Gallium vacancies and their calculated defect formation energy, maximum shift of a host atom and outward shift of the neighbours

Calculations with MACE-MPA-0+D3(BJ), carried out in MACE, provide the defect formation energy, maximum shift of a host atom and outward shift of the neighbours of the 12 gallium vacancies listed in the table below.

| crystal | crystal structure | defect | defect formation energy (eV) | max. shift of a host atom (Å) | mean outward shift of neighbours (Å) |
|---|---|---|---|---|---|
| GaSe | R3m | Ga vacancy (site 1 of 2), +2% biaxial strain in the (0001) plane, cell of 27 atoms | 1.110 | 1.625 | 0.318 |
| Ga2CS | R3m | Ga vacancy (4-fold site), cell of 27 atoms | 1.491 | 0.295 | 0.295 |
| Ga6PN5 | Cm | Ga vacancy (site 2 of 6), cell of 23 atoms | 4.752 | 0.420 | 0.216 |
| GaInO3 | R-3 | Ga vacancy, cell of 39 atoms | 8.951 | 0.193 | 0.170 |
| AlGa3O6 | R3 | Ga vacancy (site 2 of 3), cell of 39 atoms | 9.471 | 0.207 | 0.102 |
| GaInP2 | P3m1 | Ga vacancy (site 2 of 3), cell of 35 atoms | 3.203 | 0.270 | −0.113 |
| AgGaS2 | I-42d | Ga vacancy, cell of 31 atoms | 4.243 | 0.371 | −0.199 |
| Ga2CuAgSe4 | I-4 | Ga vacancy (site 2 of 2), cell of 31 atoms | 2.529 | 0.256 | −0.225 |
| Al3Ga3SbAs5 | P3m1 | Ga vacancy (site 3 of 3), cell of 35 atoms | 3.177 | 0.334 | −0.251 |
| Al2Ga3AsP4 | Imm2 | Ga vacancy (next to 2 As and 2 P), cell of 29 atoms | 2.779 | 0.479 | −0.290 |
| Al3Ga4As7 | C2 | Ga vacancy (site 1 of 2), cell of 27 atoms | 2.894 | 0.307 | −0.290 |
| Ga4TeSe3 | P3m1 | Ga vacancy (site 3 of 4), cell of 31 atoms | 2.244 | 0.782 | −0.403 |

For the crystals considered here, the maximum shift of a host atom and the outward shift of the neighbours vary largely independently of each other. The 3 crystals that contain arsenic have a mean outward shift of the neighbours of −0.277 Å, against 0.018 Å for the remaining crystals.

Only neutral defects are treated, with energies defined relative to the pure elements as the source and sink of atoms.